# A comparison of band gap and electron affinity across films with (10-11) faces

For 9 films with (10-11) faces, the band gap and electron affinity were calculated with PBEsol using the unnamed code, and the results are gathered in the following table.

| crystal | crystal structure | film | band gap (eV) | electron affinity (eV) |
|---|---|---|---|---|
| Zr2Ge4SO11(10-11) | – | 12 Å, S at the surface | 2.5 | 3.95 |
| GeBi2Te2Se2(10-11) | R-3m | 3.6 Å | 0.3 | 4.19 |
| Ca2SF2(10-11) | P-3m1 | 9.0 Å | 1.1 | 1.19 |
| Hf2CN4(10-11) | P-3m1 | 5.7 Å | 2.7 | 2.89 |
| C(10-11) | R-3 | 4.0 Å, H-capped | 3.5 | 1.09 |
| KSbO3(10-11) | R-3 | 9.1 Å | 2.5 | 2.22 |
| Si(10-11) | P6_3/mmc | 10.3 Å, H-capped | 0.7 | 3.85 |
| CaMg2Sb2(10-11) | P-3m1 | 17.7 Å | 0.8 | 4.12 |
| CaSnO3(10-11) | R-3 | 18.2 Å | 2.2 | 2.93 |

- The electron affinity and the band gap tend to run in opposite directions here: a larger electron affinity usually goes together with a smaller band gap.
- An exception can be seen in Zr2Ge4SO11(10-11) compared with Ca2SF2(10-11), since Zr2Ge4SO11(10-11) has a larger electron affinity (3.95 eV as opposed to 1.19 eV) but a larger band gap (2.5 eV as opposed to 1.1 eV).
- The largest electron affinity in the table is found for GeBi2Te2Se2(10-11), namely 4.19 eV, and the smallest for C(10-11), namely 1.09 eV.